Calculated density of states near the Fermi level and Fermi velocity of crystals of two elements

What follows is a table of 8 crystals of two elements together with their density of states near the Fermi level and Fermi velocity. The values are not measured but calculated, using BLYP as implemented in Quantum ESPRESSO. It should be said that the structures were not relaxed in these calculations but had been relaxed beforehand with PBEsol.

\begin{tabular}{lrrr}
\hline
crystal & structure & DOS within 0.2 eV of the Fermi level (states/eV per atom) & mean Fermi velocity (×10⁵ m/s) \\
\hline
Ni3Pd & Pmmm & 1.61 & 2.22 \\
CuO & P4\_2/mmc & 0.55 & 2.98 \\
Fe2Pd & I4/mmm & 0.80 & 3.55 \\
FeNi & P4/mmm & 0.61 & 4.73 \\
FePd & P4/mmm & 0.64 & 4.78 \\
FePt & P4/mmm & 0.62 & 5.29 \\
Pb3C & P-4m2 & 0.51 & 6.18 \\
CuSe & P4\_2/mmc & 0.34 & 7.47 \\
\hline
\end{tabular}

Of the crystals listed, CuSe has the highest Fermi velocity, 7.47 ×10⁵ m/s, and Ni3Pd the lowest, at 2.22 ×10⁵ m/s. Comparing the density of states near the Fermi level with the Fermi velocity, one finds that a higher density of states near the Fermi level goes with a lower Fermi velocity in most of the table. The tendency does not hold everywhere. Compared with CuO, FePd has the higher density of states near the Fermi level (0.64 states/eV per atom against 0.55 states/eV per atom) but a Fermi velocity that is higher, 4.78 ×10⁵ m/s against 2.98 ×10⁵ m/s.